Surface energy, electron affinity and ionisation energy in films with (010) faces

Calculations with PBEsol in the unnamed code give the surface energy, electron affinity and ionisation energy of the 12 films with (010) faces shown in the table.

<table>
<tr><th>crystal</th><th>crystal structure</th><th>film</th><th>surface energy (J/m²)</th><th>electron affinity (eV)</th><th>ionisation energy (eV)</th></tr>
<tr><td>CaF2(010)</td><td>Pnma</td><td>5.3 Å</td><td>0.603</td><td>1.54</td><td>8.48</td></tr>
<tr><td>TaInO4(010)</td><td>P2/c</td><td>11.6 Å</td><td>0.858</td><td>3.91</td><td>7.04</td></tr>
<tr><td>PdS2(010)</td><td>Pbca</td><td>5.6 Å</td><td>0.408</td><td>4.87</td><td>5.56</td></tr>
<tr><td>In3BiS6(010)</td><td>P2_1/m</td><td>5.8 Å</td><td>0.663</td><td>4.89</td><td>5.52</td></tr>
<tr><td>Al3AsP2(010)</td><td>Imm2</td><td>5.9 Å</td><td>1.035</td><td>5.24</td><td>5.37</td></tr>
<tr><td>Al4GaAs5(010)</td><td>Cm</td><td>6.0 Å</td><td>0.835</td><td>5.10</td><td>5.31</td></tr>
<tr><td>In2Ag3BiO6(010)</td><td>C2/m</td><td>15.3 Å</td><td>0.830</td><td>3.56</td><td>5.09</td></tr>
<tr><td>AlGa4InAs6(010)</td><td>Cm</td><td>12.2 Å</td><td>0.653</td><td>4.24</td><td>5.04</td></tr>
<tr><td>YS2(010)</td><td>C2/m</td><td>8.5 Å</td><td>0.750</td><td>3.28</td><td>5.03</td></tr>
<tr><td>TlAgSe(010)</td><td>Pnma</td><td>6.9 Å</td><td>0.318</td><td>3.99</td><td>4.74</td></tr>
<tr><td>Ga4CdBi4S(010)</td><td>R3m</td><td>8.9 Å</td><td>0.347</td><td>3.86</td><td>4.35</td></tr>
<tr><td>SrCa4O5(010)</td><td>C2/m</td><td>5.1 Å</td><td>1.635</td><td>1.73</td><td>3.25</td></tr>
</table>

Of the crystals listed, SrCa4O5(010) has the highest surface energy (1.635 J/m²) and TlAgSe(010) the lowest surface energy (0.318 J/m²). Here surface energy gives no clear indication of electron affinity. The 3 crystals that contain oxygen have a mean surface energy of 1.108 J/m², the others one of 0.624 J/m². The surface energy of Al4GaAs5(010) (0.835 J/m²) is close to that of In2Ag3BiO6(010) (0.830 J/m²), while the electron affinity is 5.10 eV and 3.56 eV respectively.